**Survey of shear modulus, transverse speed of sound and maximum zone-centre phonon frequency without LO shift across crystals that contain aluminium**

The table below gives the shear modulus, transverse speed of sound and maximum zone-centre phonon frequency without LO shift of 11 crystals that contain aluminium, calculated with PET-OMat-S in UPET 0.3.1.

```
crystal,shear modulus (GPa),transverse speed of sound (km/s),"max. phonon at Γ, no LO shift (cm⁻¹)"
Sc3AlGa2N6 (Cm),55.3,3.62,734.0
Sc2AlGaN4 (Cm),120.6,5.01,673.5
Ti3Cr3Al2C4 (P3m1),107.9,4.74,660.3
ScAlIn2N4 (Cm),60.6,3.41,622.4
Al4TeSeS2 (Pm),15.0,2.27,444.5
Al3Ga3As4P2 (Cm),41.8,3.24,411.3
SrAlGaSe4 (P4/nbm),15.9,1.93,384.0
AlCo2Ni (P2_1/m),77.6,3.25,355.0
Al3Cu3Ru4 (Cm),58.7,2.64,348.0
AlGa2In2Sb5 (I-4m2),22.4,2.09,304.1
Al2Co2Ag (R-3m),48.0,2.68,296.9
```

- Of the crystals listed, Sc3AlGa2N6 has the highest maximum zone-centre phonon frequency without LO shift, at 734.0 cm⁻¹, and Al2Co2Ag the lowest maximum zone-centre phonon frequency without LO shift, at 296.9 cm⁻¹.
- There is a general tendency for the maximum zone-centre phonon frequency without LO shift to be higher where the transverse speed of sound is higher, although the pattern is not strict.
- One departure from the trend involves Al2Co2Ag and SrAlGaSe4. The transverse speed of sound is 2.68 km/s for Al2Co2Ag and 1.93 km/s for SrAlGaSe4, whereas the maximum zone-centre phonon frequency without LO shift is 296.9 cm⁻¹ and 384.0 cm⁻¹ respectively, so the maximum zone-centre phonon frequency without LO shift of Al2Co2Ag is lower despite its higher transverse speed of sound.
- In the same way, although the transverse speed of sound of AlCo2Ni (3.25 km/s) is higher than that of Al4TeSeS2 (2.27 km/s), the maximum zone-centre phonon frequency without LO shift of AlCo2Ni (355.0 cm⁻¹) is lower than that of Al4TeSeS2 (444.5 cm⁻¹).
- A mean maximum zone-centre phonon frequency without LO shift of 676.6 cm⁻¹ is found for the 3 crystals that contain nitrogen, and one of 400.5 cm⁻¹ for those that do not.